Calculated density of states near the Fermi level, volume per atom and formation energy are given below for 16 crystals that contain sodium. All values were obtained with PBE using Quantum ESPRESSO.

| crystal | structure | DOS within 0.2 eV of the Fermi level (states/eV per atom) | volume per atom (Å³) | formation energy (eV/atom) |
|---|---|---|---|---|
| NaLaVO4 | I4mm | 0.51 | 12.59 | -2.632 |
| Na2CdPb | F-43m | 0.22 | 26.56 | -0.162 |
| Na2AgSbO4 | P-6m2 | 0.23 | 15.55 | -0.980 |
| Na2ZrWS4 | P-6m2 | 0.72 | 19.08 | -1.020 |
| Na6GeTe | P-6m2 | 0.25 | 29.78 | -0.336 |
| RbNaNbSe2 | P3m1 | 0.54 | 28.23 | -0.617 |
| NaSr2CBr | P4mm | 0.32 | 30.76 | -0.230 |
| NaHg2 | P6/mmm | 0.34 | 25.80 | -0.244 |
| Na2PbPN | P4/mmm | 1.08 | 19.86 | 0.322 |
| NaYBi | I4/mmm | 0.45 | 29.54 | -0.580 |
| NaLiNb2Se6 | R32 | 0.21 | 23.71 | -0.705 |
| Na2NbAuO4 | P-6m2 | 0.16 | 15.51 | -1.469 |
| NaLaRu2O6 | I-42m | 0.53 | 11.95 | -1.662 |
| Na4Tl3Cd | P-4m2 | 0.28 | 27.21 | -0.129 |
| Na4Tl3Cu | P-4m2 | 0.39 | 25.21 | -0.014 |
| Na2SeO | P4/mmm | 0.70 | 16.56 | -0.784 |

The volume per atom and the density of states near the Fermi level do not appear to be related in any consistent way here. Na2PbPN has the highest density of states near the Fermi level in the table, at 1.08 states/eV per atom, while Na2NbAuO4 has the lowest, at 0.16 states/eV per atom.